### Band gap and electron affinity of films that contain copper: calculated values

The values in the table are the band gap and electron affinity of 7 films that contain copper, each calculated with r2SCAN+D4 in the unnamed plane-wave code.

\begin{tabular}{lrrrr}
\hline
crystal & crystal structure & film & band gap (eV) & electron affinity (eV) \\
\hline
LaCuO2(10-10) & R-3m & 6.7 Å & 0.36 & 3.48 \\
Li4CuAgSb2(11-20) & R3m & 11.5 Å & 0.41 & 3.13 \\
Ba2Cu2O3(100) & C2/m & 19.4 Å & 2.11 & 1.35 \\
Cu2SiS3(110) & Cmc2\_1 & 16.3 Å & 1.51 & 3.85 \\
In2CuAsSe2(100) & I-4m2 & 8.4 Å & 0.34 & 4.41 \\
CaCu2S2(11-20) & P-3m1 & 3.8 Å & 1.76 & 2.33 \\
GaCuO2(11-20) & R-3m & 7.4 Å & 0.93 & 3.74 \\
\hline
\end{tabular}

The electron affinity and the band gap tended to move in opposite directions in this table. A counterexample came from Cu2SiS3(110) and LaCuO2(10-10): with 3.85 eV the electron affinity of Cu2SiS3(110) was larger than the 3.48 eV of LaCuO2(10-10), but its band gap of 1.51 eV was larger than 0.36 eV. At one end of the range was Ba2Cu2O3(100), with a band gap of 2.11 eV. At the other was In2CuAsSe2(100), with 0.34 eV.